Calculated longitudinal speed of sound and linear thermal expansion coefficient at 300 K of crystals of space group I4/mmm that contain aluminium

This table contains 10 crystals of space group I4/mmm that contain aluminium. Their longitudinal speed of sound and linear thermal expansion coefficient at 300 K were computed in Quantum ESPRESSO with PBEsol.

```
crystal   longitudinal speed of sound (km/s)  linear thermal expansion at 300 K (×10⁻⁶/K)
Al2Os                                  6.390                                            7
Al2Ru                                  7.475                                            8
NbAl3                                  7.813                                            9
TaAl3                                  6.399                                            9
Ti4Al3Cu                               6.752                                           10
VAl3                                   8.392                                           10
HfAl3                                  6.042                                           10
TiAl3                                  8.266                                           11
Sc3AlN4                               10.133                                           11
Al3Cu                                  6.061                                           20
```

No clear relation between the linear thermal expansion coefficient at 300 K and the longitudinal speed of sound is seen in this table. Of all entries, Al3Cu has the largest linear thermal expansion coefficient at 300 K, at 20 ×10⁻⁶/K, while Al2Os has the smallest, at 7 ×10⁻⁶/K.